## Current results on maximum atomic spin moment, outward shift of the neighbours, maximum gap near the Fermi level and defect formation energy for point defects in crystals that contain gallium

This report covers 9 point defects in crystals that contain gallium. For each of them I calculated the maximum atomic spin moment, outward shift of the neighbours, maximum gap near the Fermi level and defect formation energy with PBE in the unnamed code, and the table gives the values.

\begin{tabular}{lrrrrrr}
\hline
crystal & crystal structure & defect & max. spin moment of an atom (μB) & mean outward shift of neighbours (Å) & max. gap near the Fermi level (eV) & defect formation energy (eV) \\
\hline
Al2GaP3 & Cm & Ga vacancy (site 2 of 2), cell of 23 atoms & 0.247 & 0.29 & 1.39 & 3.45 \\
Al2Ga3In3N8 & Cm & In vacancy (site 3 of 3), cell of 31 atoms & 0.540 & 0.11 & 0.21 & 5.33 \\
AlGaCu2O4 & P-3m1 & Ga vacancy, cell of 31 atoms & 0.227 & 0.12 & 1.35 & 6.32 \\
YGaIn2N4 & Cm & Ga vacancy, cell of 31 atoms & 0.535 & 0.37 & 0.44 & 6.36 \\
YGaIn2O6 & R3 & In vacancy (site 1 of 2), cell of 39 atoms & 0.458 & 0.23 & 1.70 & 8.13 \\
ScGaO3 & Cm & Ga vacancy (6-fold site), cell of 29 atoms & 0.574 & 0.36 & 3.12 & 8.22 \\
Ga3InO6 & R3 & Ga vacancy (site 1 of 3), cell of 39 atoms & 0.436 & 0.23 & 1.58 & 8.37 \\
Y2AlGa2InN6 & P1 & Y vacancy (site 1 of 2), cell of 35 atoms & 0.541 & 0.19 & 1.43 & 8.45 \\
AlGaGeO5 & Pc & Al vacancy (5-fold site), cell of 31 atoms & 0.469 & 0.15 & 2.22 & 12.40 \\
\hline
\end{tabular}

I see a general tendency for a larger maximum gap near the Fermi level to go with a higher defect formation energy. The trend does not hold for the Ga vacancy in Al2GaP3 and the Ga vacancy in YGaIn2N4. Although the maximum gap near the Fermi level of the Ga vacancy in Al2GaP3 is larger (1.39 eV compared with 0.44 eV), its defect formation energy of 3.45 eV is lower than the 6.36 eV of the Ga vacancy in YGaIn2N4. The 5 crystals that contain oxygen have a mean defect formation energy of 8.69 eV, while the others average 5.90 eV. Each defect here is neutral, and its energy assumes that atoms are exchanged with the pure elements.